**Calculated net spin moment per atom and work function of films with (001) faces**

For 19 films with (001) faces we give the net spin moment per atom and work function. All values were computed with PBE using VASP.

| crystal | crystal structure | film | net moment per atom (μB) | work function (eV) |
|---|---|---|---|---|
| Ni(001) | fcc | 15.8 Å | 0.6 | 4.901 |
| Fe2CoNi(001) | Cmcm | 4.1 Å | 2.0 | 4.729 |
| Ni2Cu3(001) | – | 13 Å, Ni at the surface | 0.0 | 4.515 |
| Fe2CuAuBi2(001) | P-4m2 | 15.2 Å | 0.9 | 3.847 |
| Co(001) | fcc | 5.3 Å | 1.8 | 4.666 |
| Co2Ir(001) | C2/c | 10.4 Å | 1.3 | 5.138 |
| Fe5Ni7Ru2(001) | – | 9 Å, Ru at the surface | 1.4 | 4.462 |
| MnO2(001) | rutile | 7.2 Å | 1.0 | 5.572 |
| Co3Ir2(001) | Immm | 19.4 Å | 1.1 | 4.874 |
| Cs2Mo(001) | Pnma | 12.6 Å | 1.8 | 1.969 |
| Fe(001) | – | 9 Å, Fe at the surface | 2.6 | 4.687 |
| Cr3Se4(001) | C2/m | 11.4 Å | 1.4 | 4.846 |
| Ti2FeS4(001) | C2/m | 15.8 Å | 0.3 | 4.563 |
| BaSrMnO4(001) | – | 12 Å, Ba at the surface | 0.4 | 2.441 |
| Mn3CrB4(001) | – | 8 Å, Cr at the surface | 0.6 | 4.452 |
| VO2(001) | rutile | 4.3 Å | 0.1 | 4.963 |
| SrRuO3(001) | Pnma | 5.6 Å | 0.4 | 3.965 |
| NiRh2(001) | – | 12 Å, Ni at the surface | 0.3 | 4.687 |
| Fe2Co3(001) | I4/mmm | 7.1 Å | 2.1 | 4.027 |

In this table the net spin moment per atom and the work function show no clear relation. The largest net spin moment per atom belongs to Fe(001) (2.6 μB) and the smallest to Ni2Cu3(001) (0.0 μB).